For 11 crystals of two elements, the table gives band gaps. Everything in it was computed with TM in VASP. Structural relaxation was done separately, with r2SCAN+rVV10, before any of these values were calculated. The mean atomic mass is taken from the formula, not from any of the calculations.

| crystal | mean atomic mass (u) | band gap (eV) |
|---|---|---|
| PbO (P4/nmm) | 112 | 1.22 |
| MoS2 (R-3m) | 53 | 0.00 |
| VS2 (P6_3mc) | 38 | 0.00 |
| GeS (Pnma) | 52 | 1.19 |
| CO2 (Pa-3) | 15 | 6.91 |
| MoTe2 (P6_3/mmc) | 117 | 0.79 |
| CO2 (rutile) | 15 | 6.60 |
| CO2 (fluorite) | 15 | 0.00 |
| WS2 (R3m) | 83 | 1.09 |
| WSe2 (R3m) | 114 | 1.07 |
| ZrS2 (P6_3mc) | 52 | 1.09 |

A similar band gap doesn't mean a similar mean atomic mass here. WSe2 and ZrS2 have 1.07 eV and 1.09 eV, but 114 u and 52 u. There's no clear trend linking the mean atomic mass to the band gap among these crystals. The 3 crystals that contain carbon have a mean band gap of 4.50 eV. The rest come to 0.81 eV.